**Table of maximum gap near the Fermi level and substitution energy for point defects in crystals that contain strontium**

Calculations with PBEsol in Quantum ESPRESSO gave maximum gap near the Fermi level and substitution energy for 11 point defects in crystals that contain strontium, as tabulated below.

```
crystal    crystal structure                      defect  max. gap near the Fermi level (eV)  substitution energy (eV)
SrTiO3      cubic perovskite   S-doped, cell of 40 atoms                                 1.4                      4.68
Sr3CaSe4               Pm-3m  Ag-doped, cell of 32 atoms                                 1.8                      5.37
BaSrTi2O6               P4mm  In-doped, cell of 40 atoms                                 2.3                      6.82
Sr2H2BrCl               P4mm  Se-doped, cell of 24 atoms                                 2.6                      2.87
SrSnF4                  R-3m   S-doped, cell of 24 atoms                                 2.7                      4.68
Sr2ZrTiO6               I4/m  Ta-doped, cell of 40 atoms                                 2.7                      1.45
SrHfC3N6                  R3  Sc-doped, cell of 44 atoms                                 3.1                      1.57
Sr3V2O8                 R-3m  Mo-doped, cell of 26 atoms                                 3.5                      3.16
Sr2ZrHfO6               I4/m   Y-doped, cell of 30 atoms                                 4.1                      1.50
SrHfO3                I4/mcm   Y-doped, cell of 30 atoms                                 4.4                      1.77
SrCl2                   Pnnm  Br-doped, cell of 24 atoms                                 5.1                      0.41
```

Substitution energy and maximum gap near the Fermi level tend to move in opposite directions: where substitution energy is higher, maximum gap near the Fermi level is usually smaller. Compare Y-doped SrHfO3 and Ta-doped Sr2ZrTiO6: Y-doped SrHfO3 has the higher substitution energy (1.77 eV, 1.45 eV), yet its maximum gap near the Fermi level of 4.4 eV is larger than that of Ta-doped Sr2ZrTiO6, 2.7 eV. The 3 entries that contain hafnium have an average substitution energy of 1.61 eV, compared with 3.68 eV for all other entries. Values of substitution energy range from 0.41 eV for Br-doped SrCl2 to 6.82 eV for In-doped BaSrTi2O6. The defects carry no charge. Atoms removed or added are exchanged with the pure elements.